### Mean nearest-neighbour distance and density of crystals that contain mercury

For 11 crystals that contain mercury, the mean nearest-neighbour distance and density are given in the following table. The values were obtained from calculations with r2SCAN in GPAW. It should be kept in mind that the mean atomic mass follows from the formula and is not a result of the calculations.

| crystal | mean nearest-neighbour distance (Å) | mean atomic mass (u) | density (g/cm³) |
|---|---|---|---|
| Hg6Te3Se2S (P3m1) | 2.7113 | 148 | 7.7 |
| Mg3HgTe2S2 (P3m1) | 2.5790 | 74 | 4.3 |
| HgPb2Te3 (P-3m1) | 3.1708 | 166 | 8.5 |
| Hg5Te4Se (Imm2) | 2.7763 | 159 | 7.7 |
| Hg2TeS (R-3m) | 2.8689 | 140 | 9.4 |
| Hg2Pb2TeSe3 (Fmm2) | 2.7819 | 148 | 6.8 |
| HgCdTe2 (Cm) | 2.8346 | 142 | 6.7 |
| CdCu4HgSi2O8 (Pm) | 1.8062 | 47 | 6.5 |
| HgPt3 (Cu3Au type) | 2.8577 | 196 | 19.8 |
| ZnCd2HgTe4 (Pm) | 2.7424 | 125 | 6.2 |
| Hg2SeS (P3m1) | 2.6050 | 128 | 7.6 |

It can be seen that mean nearest-neighbour distance and mean atomic mass mostly rise together: the crystals with a larger mean nearest-neighbour distance usually have a higher mean atomic mass. The trend does not hold everywhere. Compared with Hg5Te4Se, Hg2TeS has a larger mean nearest-neighbour distance (2.8689 Å against 2.7763 Å), but its mean atomic mass is lower (140 u against 159 u). The mean nearest-neighbour distance ranges from 1.8062 Å for CdCu4HgSi2O8 to 3.1708 Å for HgPb2Te3.